## Crystals of space group C2/m that contain oxygen: calculated band gaps

Listed below are 7 crystals of space group C2/m that contain oxygen together with their band gaps, as calculated with HISS in the unnamed plane-wave code. The crystal structures had been relaxed beforehand with HSE06. It should be kept in mind that the mean atomic mass follows from the formula alone and is not a computed result.

```json
[
  {"crystal": "Ti3Pb2O8", "band gap (eV)": 3.68, "mean atomic mass (u)": 53},
  {"crystal": "Ba3MoO6", "band gap (eV)": 3.98, "mean atomic mass (u)": 60},
  {"crystal": "Ba2CuP2O8", "band gap (eV)": 4.74, "mean atomic mass (u)": 41},
  {"crystal": "Mg2V2O7", "band gap (eV)": 4.84, "mean atomic mass (u)": 24},
  {"crystal": "Co2As2O7", "band gap (eV)": 4.95, "mean atomic mass (u)": 35},
  {"crystal": "SrCa4O5", "band gap (eV)": 6.01, "mean atomic mass (u)": 33},
  {"crystal": "Ca2Ge3O8", "band gap (eV)": 6.12, "mean atomic mass (u)": 33}
]
```

There is a general tendency for the band gap to be smaller where the mean atomic mass is higher. The tendency breaks down for SrCa4O5 and Mg2V2O7: SrCa4O5 has the higher mean atomic mass of the two (33 u against 24 u), yet its band gap (6.01 eV) is larger than that of Mg2V2O7 (4.84 eV). The band gap spans a range from 3.68 eV for Ti3Pb2O8 to 6.12 eV for Ca2Ge3O8.